What follows are calculated mean nearest-neighbour distance, lattice parameter c and formation energy for 7 crystals of space group P-1 that contain fluorine. I did the calculations in VASP at the rVV10 level.

| crystal | mean nearest-neighbour distance (Å) | c (Å) | formation energy (eV/atom) |
|---|---|---|---|
| PTeH2C8F3 | 1.380 | 16.12 | -0.267 |
| PH2SeC8F3 | 1.366 | 16.12 | -0.301 |
| PH2C8SF3 | 1.356 | 16.06 | -0.354 |
| PbH22C16Br6N2F2 | 1.343 | 11.10 | -0.353 |
| SnH22C16Br6N2F2 | 1.337 | 11.01 | -0.375 |
| PH2C8OF3 | 1.324 | 15.78 | -0.433 |
| SiH22C16Br6N2F2 | 1.317 | 10.80 | -0.363 |

- There is a loose tendency for crystals with a larger mean nearest-neighbour distance to have a larger lattice parameter c too.
- PbH22C16Br6N2F2 and PH2C8OF3 don't fit the trend. Although PbH22C16Br6N2F2 has the larger mean nearest-neighbour distance (1.343 Å versus 1.324 Å), its lattice parameter c is smaller: 11.10 Å against 15.78 Å.
- If I take only the 3 crystals that contain bromine, the lattice parameter c averages 10.97 Å. The others average 16.02 Å.

Keep in mind that a calculation like this does not show whether each crystal can be made, and a few exist only on paper.